Here we look at 8 films with (10-10) faces that contain arsenic. Their surface energy and minimum direct gap were calculated with PBEsol in VASP 6.6.1 and are given in the table.

| crystal | crystal structure | film | surface energy (J/m²) | minimum direct gap (eV) |
|---|---|---|---|---|
| K2HgAs(10-10) | P6_3/mmc | 9.0 Å | 0.1 | 0.3 |
| In6SbAs2P3(10-10) | P31m | 19.2 Å | 0.5 | 0.5 |
| Al2Ga3SbAs3N3(10-10) | P31m | 5.1 Å | 0.4 | 0.7 |
| InAs(10-10) | wurtzite | 7.4 Å | 0.5 | 0.8 |
| GaAs(10-10) | wurtzite | 10.4 Å | 0.6 | 0.9 |
| AlGa3In2As6(10-10) | P31m | 12.3 Å | 0.5 | 1.0 |
| Al6SbAs3P2(10-10) | P31m | 6.0 Å | 0.8 | 1.1 |
| AlAs(10-10) | wurtzite | 17.4 Å | 0.7 | 1.6 |

The minimum direct gap spans from 0.3 eV for K2HgAs(10-10) to 1.6 eV for AlAs(10-10). Crystals with a higher surface energy mostly have a larger minimum direct gap as well.

In6SbAs2P3(10-10) and Al2Ga3SbAs3N3(10-10) go against this. Although In6SbAs2P3(10-10) has the higher surface energy of the two, 0.5 J/m² against 0.4 J/m², its minimum direct gap is smaller, 0.5 eV against 0.7 eV. If we split the table, the 4 crystals that contain aluminium come to a mean minimum direct gap of 1.1 eV, compared with 0.6 eV for the others.